**Calculated density and bulk modulus for crystals of space group R-3m**

We calculated the density and bulk modulus of 12 crystals of space group R-3m with PBEsol, using VASP, and list them in the table.

```
crystal     density (g/cm³)  bulk modulus (GPa)
KNaI2                  3.48                  14
Y2C                    4.72                  62
Mg3ZnGe2O8             4.81                 176
Y2Sc3N5                5.12                 191
ZrAlC2                 5.22                 204
GaN                    5.86                 151
Sn2TeS                 6.08                  53
LuY2B6                 6.68                 177
Ge3Sn3N8               7.02                 198
NbMo2B6                7.32                 308
ZnPbTe2                7.93                  53
ZrPbN2                 9.35                 160
```

The density ranges from 3.48 g/cm³ for KNaI2 up to 9.35 g/cm³ for ZrPbN2. The density does not follow the bulk modulus in any clear way here.